### A survey of gap between filled and empty levels and defect formation energy in point defects in crystals that contain aluminium

Using VASP with PBEsol, the gap between filled and empty levels and defect formation energy were calculated for 13 point defects in crystals that contain aluminium, and the results are gathered in the table.

```
crystal       crystal structure                                                                                               defect  gap between filled and empty levels (eV)  defect formation energy (eV)
Al2Ga5As7                   R3m                                                           Ga vacancy (site 4 of 5), cell of 41 atoms                                     0.000                          3.24
Al5InSb6                     Pm                                                           Sb vacancy (site 5 of 6), cell of 23 atoms                                     0.000                          3.27
AlGa3AsP3                   R3m                                                            P vacancy (site 2 of 3), cell of 31 atoms                                     0.000                          3.14
AlN                 zinc blende                                                                     H interstitial, cell of 55 atoms                                     0.000                          2.74
Al3As2P                    P3m1  P-on-Al antisite (next to 3 As and 1 P), +1.2% biaxial strain in the (0001) plane, cell of 24 atoms                                     0.000                          2.38
Ti2AlNi2Sb                  R3m                                                                         Al vacancy, cell of 23 atoms                                     0.000                          4.20
Al5As2P3                    R3m                                                    Al-on-As antisite (site 2 of 2), cell of 30 atoms                                     0.000                          3.70
AlGaSbAs                   P3m1                                                                         Ga vacancy, cell of 35 atoms                                     0.000                          2.56
AlGa5Se3S3                    –                              Se-on-Ga antisite (next to 1 Al, 2 S and 1 Se), sheet, cell of 36 atoms                                     0.075                          1.99
Sc3AlN4                    Pmmm          Al-on-Sc antisite (site 2 of 2), +0.75% biaxial strain in the (100) plane, cell of 32 atoms                                     0.328                          2.21
Al2Ga3Sb3As2               Imm2                                                                  Sb-on-As antisite, cell of 30 atoms                                     0.353                          0.43
AlIn3S6                      R3                                                            S vacancy (site 1 of 2), cell of 29 atoms                                     0.701                          2.12
Al2Ga2AsP3                 Amm2                                                                   P-on-As antisite, cell of 32 atoms                                     1.302                         −0.28
```

There is a general trend for the gap between filled and empty levels to be smaller where the defect formation energy is higher. Still, there are departures from the trend, such as the Al-on-Sc antisite in Sc3AlN4 and the Se-on-Ga antisite in AlGa5Se3S3. Here the Al-on-Sc antisite in Sc3AlN4 has the higher defect formation energy, at 2.21 eV against 1.99 eV, while its gap between filled and empty levels is larger, at 0.328 eV against 0.075 eV. The 6 crystals that contain gallium have a mean defect formation energy of 1.85 eV, compared with 2.95 eV for the rest. At one end of the range sits the Al vacancy in Ti2AlNi2Sb, with a defect formation energy of 4.20 eV. At the other end is the P-on-As antisite in Al2Ga2AsP3, with −0.28 eV. Defect energies are given for neutral defects, with atoms exchanged with the pure elements.